Young's modulus, transverse speed of sound, Poisson's ratio and longitudinal speed of sound across crystals of space group Imm2

Here are 11 crystals of space group Imm2. Their Young's modulus, transverse speed of sound, Poisson's ratio and longitudinal speed of sound were calculated with MACE-MPA-0 in MACE 0.3.16.

```
crystal,Young's modulus (GPa),transverse speed of sound (km/s),Poisson's ratio,longitudinal speed of sound (km/s)
ZrHf3N4,376.91,3.5,0.258,6.187
NiPtMo,320.44,3.0,0.310,5.675
TaNb3C4,231.68,3.1,0.380,6.956
HfTa2NbO8,201.21,2.9,0.357,6.240
CaZn6O7,91.23,2.6,0.367,5.680
CoNi2Ru2Si10,81.37,2.4,0.420,6.319
Zn7SeS6,79.59,2.7,0.307,5.112
AlIn2As2P,74.02,2.5,0.316,4.754
Mg2SiH2O5,70.84,3.5,0.329,6.907
GaIn2Sb2P,55.94,2.0,0.309,3.853
Mg2Hg3Te5,36.52,1.5,0.328,3.009
```

The Young's modulus ranges from 36.52 GPa for Mg2Hg3Te5 to 376.91 GPa for ZrHf3N4. Where the transverse speed of sound is higher, the Young's modulus is mostly higher as well. Compare Mg2SiH2O5 and CaZn6O7: the transverse speed of sound of Mg2SiH2O5 is higher (3.5 km/s against 2.6 km/s), while its Young's modulus is lower (70.84 GPa against 91.23 GPa).